Crystals that contain arsenic: density and elastic constant C13

The density and elastic constant C13 given here for 10 crystals that contain arsenic are results of PBEsol calculations carried out with the unnamed plane-wave code.

| crystal | density (g/cm³) | C13 (GPa) |
|---|---|---|
| K2ZnCdAs2 (P-6m2) | 4.05 | 9 |
| GaIn5SbAs5 (P3m1) | 5.58 | 30 |
| Al3Sb2As (P3m1) | 4.10 | 30 |
| In6SbAs3P2 (P3m1) | 5.38 | 31 |
| Ga3Sb2As (I-4m2) | 5.51 | 40 |
| MgBePb2As4 (I-4) | 6.02 | 42 |
| Ca3Ag3AsP2 (P-62m) | 5.46 | 51 |
| KAsO2 (R-3m) | 4.31 | 57 |
| Hf4BiAsP2 (P-6m2) | 11.29 | 102 |
| Mo2AsP (P-6m2) | 8.28 | 163 |

Mo2AsP has the highest elastic constant C13 of the table, 163 GPa, and K2ZnCdAs2 the lowest, 9 GPa. Where the density is higher, the elastic constant C13 is usually higher too. This does not hold for GaIn5SbAs5 and KAsO2. The density of GaIn5SbAs5 is higher, 5.58 g/cm³ against 4.31 g/cm³, while its elastic constant C13 is lower, 30 GPa against 57 GPa.